This table records the calculated band gap, ionisation energy and electron affinity for 10 films with (100) faces. All calculations were done with HSE06 in VASP. The geometries came from an earlier relaxation with r2SCAN.

```
crystal          crystal structure             film  band gap (eV)  ionisation energy (eV)  electron affinity (eV)
TiO2(100)                   rutile            4.6 Å           4.84                   9.031                     4.2
GaInS3(100)                   C2/m            8.0 Å           2.62                   7.505                     4.9
Zn2AgBO4(100)                I-42m            9.5 Å           2.14                   7.278                     5.1
Ag2HgGeSe4(100)              I-42m           11.8 Å           1.48                   6.494                     5.0
GaTlSe2(100)                I4/mcm            8.0 Å           1.52                   6.372                     4.9
Ge(100)                   P4_32_12  8.9 Å, H-capped           1.69                   5.267                     3.6
Sc2GeTe4(100)                I-4m2            5.8 Å           1.42                   5.265                     3.8
Ga2InSbAs2(100)               Imm2            8.4 Å           1.54                   5.109                     3.6
AlGa4Sb5(100)                 Imm2            6.5 Å           0.60                   5.066                     4.5
GaIn2Sb3(100)                 Imm2            9.0 Å           1.31                   4.927                     3.6
```

Of the crystals in the table, TiO2(100) had the largest band gap, at 4.84 eV, and AlGa4Sb5(100) the smallest band gap, at 0.60 eV. Across the table, the ionisation energy was generally higher for crystals whose band gap was larger. The tendency did not hold for Ge(100) and Ag2HgGeSe4(100). Although the band gap of Ge(100) was larger (1.69 eV, compared with 1.48 eV), its ionisation energy came out lower (5.267 eV, compared with 6.494 eV).